Formation energy and volume per atom for crystals of three elements

The table lists 12 crystals of three elements. For each, it gives the formation energy and volume per atom. The values were calculated with PBEsol in GPAW 26.7.0.

| crystal | structure | formation energy (eV/atom) | volume per atom (Å³) |
|---|---|---|---|
| HfSi2N4 | Cc | -1.19 | 10.67 |
| ZnGeO3 | C2/m | -1.60 | 11.16 |
| Ni6SiGe2 | P-62m | -0.45 | 11.33 |
| Al2Co3Ir3 | P-6m2 | -0.22 | 12.66 |
| Co2SeS | P-6m2 | -0.28 | 12.99 |
| LaGaNi4 | P-6m2 | -0.42 | 14.49 |
| TaMnAl10 | P312 | -0.16 | 15.10 |
| Cu3AsSe3 | R3c | -0.06 | 18.64 |
| GaAuS2 | I-42d | -0.38 | 21.15 |
| CaLiSi | P4/nmm | -0.31 | 21.48 |
| Y4BiAs3 | Pm-3m | -1.37 | 25.40 |
| Cd3SeS2 | I-4m2 | -0.61 | 25.70 |

Knowing the volume per atom did not help to predict the formation energy here. The two were not clearly related. Y4BiAs3 and Cd3SeS2 had nearly the same volume per atom, 25.40 Å³ and 25.70 Å³. Their formation energy differed clearly: -1.37 eV/atom against -0.61 eV/atom.